Films with (10-10) faces and their mean nearest-neighbour distance and surface energy

The table below lists mean nearest-neighbour distance and surface energy for 16 films with (10-10) faces. All values are calculated, using MACE-MPA-0 in MACE.

| crystal | crystal structure | film | mean nearest-neighbour distance (Å) | surface energy (J/m²) |
|---|---|---|---|---|
| ThInNi(10-10) | P-62m | 6.3 Å | 2.78 | 1.2 |
| YOs2(10-10) | P6_3/mmc | 4.5 Å | 2.69 | 1.9 |
| PtTe2(10-10) | CdI2 type | 3.5 Å | 2.65 | 0.3 |
| CoRh(10-10) | NiAs type | 6.9 Å | 2.53 | 1.9 |
| AlCu(10-10) | R-3m | 4.8 Å | 2.47 | 1.0 |
| MgS(10-10) | wurtzite | 3.5 Å | 2.37 | 0.4 |
| Co2NiSi6(10-10) | P-3m1 | 13.0 Å | 2.29 | 1.6 |
| InN(10-10) | wurtzite | 12.4 Å | 2.15 | 1.3 |
| Zr2TiN3(10-10) | P-3m1 | 11.0 Å | 2.13 | 2.4 |
| Ti2O(10-10) | CdI2 type | 12.8 Å | 2.11 | 2.1 |
| TaN(10-10) | P-62m | 11.9 Å | 2.06 | 1.7 |
| BaP2C(10-10) | R-3m | 4.5 Å | 2.02 | 0.2 |
| Mg2ZnO3(10-10) | P-3m1 | 5.2 Å | 1.96 | 2.1 |
| GaInCu2O4(10-10) | P-3m1 | 10.9 Å | 1.91 | 0.5 |
| AlInO3(10-10) | P6_3/mmc | 5.7 Å | 1.91 | 0.8 |
| AlGaCu2O4(10-10) | P-3m1 | 5.0 Å | 1.87 | 0.7 |

In this set, surface energy and mean nearest-neighbour distance look unrelated.